### Calculated lattice parameter b and lattice parameter a of crystals of space group P2/m that contain carbon

This table gives lattice parameter b and lattice parameter a for 14 crystals of space group P2/m that contain carbon, all values calculated with PET-OMat-S in UPET 0.3.1.

```
crystal    b (Å)   a (Å)
CaGa2C2     3.27  4.2049
AlAgB4C4    2.77  4.7130
NbVC        3.06  4.8144
TiWCN       2.94  5.0927
ZrNbC       3.27  5.2216
TiTa2VC4    3.10  5.3269
TaNbW2C4    3.14  5.4003
TiTaNb2C4   3.15  5.4527
TaNb2C3     3.18  5.5109
TaNb7C8     3.18  5.5156
Hf2TiC3     3.23  5.5762
ZrHf2C2N    3.28  5.6727
ZrHf2C3     3.30  5.7160
Ge3C        3.67  6.0552
```

Crystals with a larger lattice parameter b generally have a larger lattice parameter a. The tendency does not hold for CaGa2C2 and TaNbW2C4: the lattice parameter b of CaGa2C2 is larger (3.27 Å against 3.14 Å), while its lattice parameter a is smaller (4.2049 Å against 5.4003 Å).

The lattice parameter b of CaGa2C2 (3.27 Å) is close to that of ZrHf2C3 (3.30 Å), while the lattice parameter a is 4.2049 Å and 5.7160 Å respectively. The largest lattice parameter b, 3.67 Å, belongs to Ge3C, the smallest, 2.77 Å, to AlAgB4C4.